For 8 films that contain gallium, the mean nearest-neighbour distance, ionisation energy, band gap and electron affinity were calculated with PBEsol using VASP 6.6.1, and the values are given below.

<table>
<tr><th>crystal</th><th>crystal structure</th><th>film</th><th>mean nearest-neighbour distance (Å)</th><th>ionisation energy (eV)</th><th>band gap (eV)</th><th>electron affinity (eV)</th></tr>
<tr><td>Al2Ga2InP5(100)</td><td>Imm2</td><td>3.9 Å</td><td>2.312</td><td>5.5</td><td>1.705</td><td>3.764</td></tr>
<tr><td>GaAlSb2(11-20)</td><td>R3m</td><td>10.9 Å</td><td>2.644</td><td>4.7</td><td>0.434</td><td>4.243</td></tr>
<tr><td>GaInAs2(11-20)</td><td>P3m1</td><td>4.1 Å</td><td>2.449</td><td>5.4</td><td>1.680</td><td>3.751</td></tr>
<tr><td>AlGa2In2P5(010)</td><td>Imm2</td><td>7.9 Å</td><td>2.381</td><td>5.3</td><td>1.060</td><td>4.217</td></tr>
<tr><td>GaIn2As3(100)</td><td>I-4m2</td><td>4.2 Å</td><td>2.507</td><td>5.1</td><td>1.115</td><td>3.948</td></tr>
<tr><td>Al4GaP5(11-20)</td><td>R3m</td><td>5.8 Å</td><td>2.340</td><td>5.6</td><td>0.367</td><td>5.226</td></tr>
<tr><td>LiGaO2(11-20)</td><td>R-3m</td><td>8.7 Å</td><td>1.948</td><td>6.0</td><td>2.622</td><td>3.373</td></tr>
<tr><td>AlGa2AsP2(100)</td><td>I-4m2</td><td>5.9 Å</td><td>2.364</td><td>5.3</td><td>0.195</td><td>5.091</td></tr>
</table>

The mean nearest-neighbour distance ranges from 1.948 Å for LiGaO2(11-20) to 2.644 Å for GaAlSb2(11-20). Crystals with a higher ionisation energy tend to have a smaller mean nearest-neighbour distance. Against the trend, a higher ionisation energy is found for GaInAs2(11-20) than for AlGa2AsP2(100) (5.4 eV and 5.3 eV), whereas the mean nearest-neighbour distance of GaInAs2(11-20) is larger: 2.449 Å, compared with 2.364 Å.